Transverse speed of sound, volume per atom, Young's modulus and Poisson's ratio computed for crystals that contain antimony

What follows are calculated transverse speed of sound, volume per atom, Young's modulus and Poisson's ratio for 13 crystals that contain antimony. I did the calculations in UPET at the PET-MAD-S 1.6 level.

| crystal | structure | transverse speed of sound (km/s) | volume per atom (Å³) | Young's modulus (GPa) | Poisson's ratio |
|---|---|---|---|---|---|
| InAu2Sb | P-6m2 | 1.47 | 22.65 | 68 | 0.37 |
| InCu2Sb | P-6m2 | 1.80 | 18.71 | 71 | 0.36 |
| In8Sb3N5 | Pm | 1.68 | 22.81 | 47 | 0.36 |
| InCd2SbS4Br2 | Cm | 1.58 | 26.98 | 30 | 0.32 |
| Cd2Sn2Sb3P | C2 | 1.91 | 32.27 | 53 | 0.31 |
| In4SbAsP2 | P-42m | 2.20 | 28.53 | 66 | 0.31 |
| In8Sb3As5 | Pm | 1.99 | 30.77 | 58 | 0.31 |
| In8Sb3P5 | Pm | 2.22 | 28.95 | 66 | 0.30 |
| In2BSb2As | Pm | 2.16 | 26.53 | 70 | 0.29 |
| GaInSb2 | P3m1 | 2.10 | 31.99 | 62 | 0.27 |
| Al6SbAs2P3 | Pm | 3.55 | 22.67 | 102 | 0.25 |
| Zr2AlSb3 | P-4m2 | 2.71 | 22.84 | 128 | 0.25 |
| Li2Be2SbAs | P-6m2 | 2.85 | 17.73 | 72 | 0.25 |

For the series In8Sb3N5 0.36, In8Sb3P5 0.30, In8Sb3As5 0.31, the Poisson's ratio changes direction along the group. As far as I can see, transverse speed of sound tends to drop as Poisson's ratio rises in this set.

In4SbAsP2 and GaInSb2 don't fit the trend. Although In4SbAsP2 has the higher Poisson's ratio (0.31 versus 0.27), its transverse speed of sound is higher: 2.20 km/s against 2.10 km/s. Among the 9 crystals that contain indium, the mean Poisson's ratio is 0.32, compared with 0.27 for the remaining ones.